**Table of minimum optical phonon frequency, volume per atom and formation energy: crystals of three elements**

The table gives minimum optical phonon frequency, volume per atom and formation energy for 6 crystals of three elements, calculated with PET-MAD-S 1.6 in UPET. Unlike the other columns, mean atomic mass is taken from the formula, not calculated.

| crystal | structure | min. optical phonon at Γ (cm⁻¹) | volume per atom (Å³) | formation energy (eV/atom) | mean atomic mass (u) |
|---|---|---|---|---|---|
| Ta2GeSn | P3m1 | 96.6 | 22.5 | 0.553 | 138.3 |
| TiZnH6 | R-3m | −649.5 | 6.3 | 0.315 | 14.9 |
| ZnAgSi | P-6m2 | −30.3 | 16.4 | 0.277 | 67.1 |
| GaIn5N6 | Amm2 | −276.2 | 14.2 | −0.056 | 60.7 |
| Pd2GeSn | Pmn2_1 | 76.9 | 17.8 | −0.448 | 101.0 |
| ZrNb3N4 | I4/mmm | −234.9 | 11.1 | −1.321 | 53.2 |

Of all entries, Ta2GeSn has the highest minimum optical phonon frequency (96.6 cm⁻¹) and TiZnH6 the lowest (−649.5 cm⁻¹). Mean atomic mass and minimum optical phonon frequency tend to rise together in this table. The tendency fails for GaIn5N6 and ZrNb3N4: mean atomic mass 60.7 u against 53.2 u, minimum optical phonon frequency −276.2 cm⁻¹ against −234.9 cm⁻¹. The crystal with the higher mean atomic mass, GaIn5N6, has the lower minimum optical phonon frequency.

A negative frequency in the table stands for an imaginary mode, which means the structure is unstable as given.